Calculated density and shear modulus for crystals of space group P4/mmm that contain fluorine

Below are 12 crystals of space group P4/mmm that contain fluorine. For each, the table gives density and shear modulus, calculated with PET-MAD-S 1.6 in UPET.

| crystal | density (g/cm³) | shear modulus (GPa) |
|---|---|---|
| In2BrF | 4.57 | 4 |
| K2PtF4 | 4.55 | 13 |
| YH2F | 2.32 | 21 |
| InH2F | 3.75 | 27 |
| Na2HF | 2.18 | 28 |
| CuPbPF | 6.97 | 29 |
| Li2ClF | 2.20 | 29 |
| CaHgF4 | 6.31 | 32 |
| Ca3PbF8 | 4.59 | 37 |
| KWN2F | 6.80 | 110 |
| CsWN2F | 8.41 | 113 |
| RbWN2F | 7.75 | 114 |

Density and shear modulus tend to move together. Where the density is higher, the shear modulus is mostly higher. In2BrF goes against this. Its density is higher than that of Na2HF, 4.57 g/cm³ against 2.18 g/cm³. Yet its shear modulus is lower: 4 GPa against 28 GPa. RbWN2F has the highest shear modulus in the table, at 114 GPa. In2BrF has the lowest shear modulus, at 4 GPa. A mean shear modulus of 112 GPa holds for the 3 crystals that contain nitrogen. The remaining crystals average 24 GPa.